Electron affinity and ionisation energy of single layers

Each of the 7 single layers in this table has its electron affinity and ionisation energy given, calculated with RPBE in GPAW. Structure relaxation was done separately, with rev-vdW-DF2.

```
crystal  electron affinity (eV)  ionisation energy (eV)
PbO                         1.5                     4.2
GeSe                        3.3                     4.4
WMoTe4                      3.6                     4.7
MoTe2                       3.7                     4.8
AsN                         3.1                     5.0
WS2                         3.6                     5.6
MoO3                        6.7                     8.1
```

The ionisation energy ranges from 4.2 eV for PbO up to 8.1 eV for MoO3. Crystals with a larger electron affinity mostly have a higher ionisation energy too. WMoTe4 and AsN go against this. WMoTe4 has the larger electron affinity, 3.6 eV to 3.1 eV, while its ionisation energy of 4.7 eV is lower than the 5.0 eV of AsN.